Calculated maximum atomic spin moment and maximum gap near the Fermi level of point defects in crystals that contain chlorine

In this exercise we work with 9 point defects in crystals that contain chlorine, whose maximum atomic spin moment and maximum gap near the Fermi level were computed at the r2SCAN+rVV10 level in the unnamed plane-wave code. Before these calculations, all structures were relaxed with a different method, r2SCAN.

| crystal | crystal structure | defect | max. spin moment of an atom (μB) | max. gap near the Fermi level (eV) |
|---|---|---|---|---|
| LaCl3 | P6_3/m | Cl vacancy, cell of 23 atoms | 0.13 | 3.8 |
| ThCs2Cl6 | P-3m1 | Cl vacancy, cell of 26 atoms | 0.28 | 4.5 |
| K2BrClO6 | R3m | Cl vacancy, cell of 69 atoms | 0.30 | 2.1 |
| Cu2WP2Cl2 | – | Cl vacancy, sheet, cell of 27 atoms | 0.33 | 0.6 |
| Cs2PtCl3F3 | Fmm2 | Cl vacancy (site 2 of 2), cell of 35 atoms | 0.41 | 1.7 |
| Rb2SnBr3Cl3 | Fmm2 | Cl interstitial, cell of 37 atoms | 0.47 | 1.4 |
| Li6BrClO2 | P4/mmm | Ni-doped, cell of 30 atoms | 0.78 | 1.2 |
| Cd2AgCCl | P4mm | Ni-doped, cell of 30 atoms | 0.80 | 0.4 |
| Sr2CrClO4 | Pbcm | C interstitial, cell of 33 atoms | 1.33 | 1.3 |

As a rule, though not without exceptions, a larger maximum atomic spin moment goes with a smaller maximum gap near the Fermi level in this table. Compare the Cl interstitial in Rb2SnBr3Cl3 with the Cl vacancy in Cu2WP2Cl2. With 0.47 μB against 0.33 μB, the Cl interstitial in Rb2SnBr3Cl3 has the larger maximum atomic spin moment, and still its maximum gap near the Fermi level is larger: 1.4 eV against 0.6 eV. The maximum atomic spin moment ranges from 0.13 μB for the Cl vacancy in LaCl3 up to 1.33 μB for the C interstitial in Sr2CrClO4. The 3 crystals that contain oxygen have a mean maximum atomic spin moment of 0.80 μB. The others average 0.40 μB.